Computed volume per atom and maximum atomic spin moment for a set of crystals that contain europium

For 15 crystals that contain europium, the volume per atom and maximum atomic spin moment were calculated with PBEsol using the unnamed plane-wave code, and the results are gathered in the following table. The mean atomic mass listed in the table is not a result of the calculations but follows directly from the chemical formula.

| crystal | volume per atom (Å³) | max. spin moment of an atom (μB) | mean atomic mass (u) |
|---|---|---|---|
| LiEuHfWO6 (F-43m) | 12.6 | 6.72 | 61.72 |
| EuHfAgWO6 (F-43m) | 12.7 | 6.71 | 71.82 |
| KEuHfNbO6 (F-43m) | 13.2 | 6.73 | 55.84 |
| EuMnCoAs2 (I-4m2) | 16.3 | 6.67 | 83.14 |
| EuSi3 (Cu3Au type) | 17.2 | 6.41 | 59.05 |
| KEuZn5Pd5 (Cmm2) | 17.6 | 6.70 | 87.50 |
| EuZn2P2 (P-3m1) | 18.8 | 6.68 | 68.93 |
| Eu3Zn6AsP5 (P31m) | 19.1 | 6.68 | 71.86 |
| EuAlGa2Pt (Imm2) | 19.2 | 6.65 | 102.69 |
| Eu2Al5GaPt2 (Amm2) | 19.4 | 6.65 | 89.87 |
| EuZn2As2 (P-3m1) | 20.8 | 6.73 | 86.51 |
| EuCd2As2 (P-3m1) | 23.9 | 6.77 | 105.32 |
| EuIn2As2 (P6_3/mmc) | 26.9 | 6.77 | 106.29 |
| EuPb3 (P4/mmm) | 28.6 | 6.81 | 193.39 |
| Eu6InAg (P-6m2) | 30.5 | 7.05 | 141.81 |

In most cases, a crystal whose mean atomic mass is higher than that of another also has the larger volume per atom of the two, though some pairs depart from this pattern. The comparison between EuHfAgWO6 and EuSi3 does not fit this picture. The mean atomic mass of EuHfAgWO6 is 71.82 u, higher than the 59.05 u of EuSi3, but the volume per atom of EuHfAgWO6 is smaller, at 12.7 Å³ compared with 17.2 Å³. Another case runs against the trend. Although the mean atomic mass of EuMnCoAs2 is higher than that of EuZn2P2 (83.14 u versus 68.93 u), the volume per atom of EuMnCoAs2 is smaller, at 16.3 Å³ compared with 18.8 Å³.